## Computed gap between filled and empty levels and maximum atomic spin moment of selected indium vacancies in crystals that contain nitrogen

This table covers 7 indium vacancies in crystals that contain nitrogen. For each of them it gives the gap between filled and empty levels and maximum atomic spin moment. The values come from r2SCAN calculations run in VASP 6.6.1. The calculations used structures relaxed earlier with PBEsol.

| crystal | crystal structure | defect | gap between filled and empty levels (eV) | max. spin moment of an atom (μB) |
|---|---|---|---|---|
| Ga2InN3 | P6_3mc | In vacancy, cell of 35 atoms | 0.20 | 0.53 |
| GaInN2 | P3m1 | In vacancy (site 1 of 3), cell of 35 atoms | 0.19 | 0.52 |
| YScInN3 | Imm2 | In vacancy, cell of 29 atoms | 0.00 | 0.30 |
| GaIn2N3 | P3m1 | In vacancy (site 1 of 4), cell of 35 atoms | 0.08 | 0.52 |
| Al3InN4 | P3m1 | In vacancy, cell of 31 atoms | 0.00 | 0.56 |
| Al2In2PN3 | Pm | In vacancy (next to 2 N and 2 P), −2.4% biaxial strain in the (001) plane, cell of 31 atoms | 0.39 | 0.46 |
| AlIn5N6 | R3 | In vacancy (site 1 of 3), cell of 23 atoms | 0.16 | 0.53 |

A crystal's gap between filled and empty levels gives no clear hint of its maximum atomic spin moment in this set.